The following table summarizes calculated change in volume per atom, distance to the site's neighbours, maximum atomic spin moment and gap between filled and empty levels for 6 point defects in crystals that contain nitrogen. The calculations employed r2SCAN+rVV10 as implemented in VASP 6.6.1.

| crystal | crystal structure | defect | change in volume (%) | mean distance to neighbours (Å) | max. spin moment of an atom (μB) | gap between filled and empty levels (eV) |
|---|---|---|---|---|---|---|
| BN | P-6m2 | Si-doped, cell of 36 atoms | 6.6 | 1.69 | 0.28 | 1.99 |
| NaLiSi2Ge2N6 | Cm | 16.7% C | 2.5 | 1.88 | 0.39 | 1.11 |
| ZnSiN2 | Pna2_1 | 25% Ga | 3.3 | 1.92 | 0.15 | 0.00 |
| ReNCl4 | I4 | S-doped, cell of 24 atoms | 5.5 | 2.07 | 0.53 | 0.00 |
| YSc2N3 | Pmmm | C-doped, cell of 24 atoms | 0.9 | 2.38 | 0.34 | 0.00 |
| Ba2H3NO6 | P-62m | Y-doped, cell of 24 atoms | -9.4 | 2.60 | 0.32 | 0.04 |

Within this table, no clear relation between the distance to the site's neighbours and the maximum atomic spin moment is apparent.